# Results for crystals of space group C2/m: band gap and formation energy

We calculated the band gap and formation energy of 7 crystals of space group C2/m with PBEsol, running Quantum ESPRESSO 7.5, and the values are set out in the table below. The column with the mean atomic mass did not come from the calculations but from the formulas.

| crystal | band gap (eV) | formation energy (eV/atom) | mean atomic mass (u) |
|---|---|---|---|
| RhRu5 | 0.00 | 0.09 | 101.4 |
| BaSe3 | 0.00 | -1.02 | 93.6 |
| NiCu5 | 0.00 | 0.00 | 62.7 |
| Sr2ZrHfN4 | 0.21 | -1.53 | 62.6 |
| Sc6AlInN8 | 0.51 | -1.66 | 32.7 |
| TaZn2N3 | 1.00 | -0.43 | 59.0 |
| Ta2O5 | 2.21 | -2.89 | 63.1 |

As a tendency, the band gap decreased across the table as the formation energy increased. An exception was found in TaZn2N3 and Sr2ZrHfN4. Although the formation energy was higher for TaZn2N3 (-0.43 eV/atom) than for Sr2ZrHfN4 (-1.53 eV/atom), the band gap of TaZn2N3 was larger: 1.00 eV against 0.21 eV.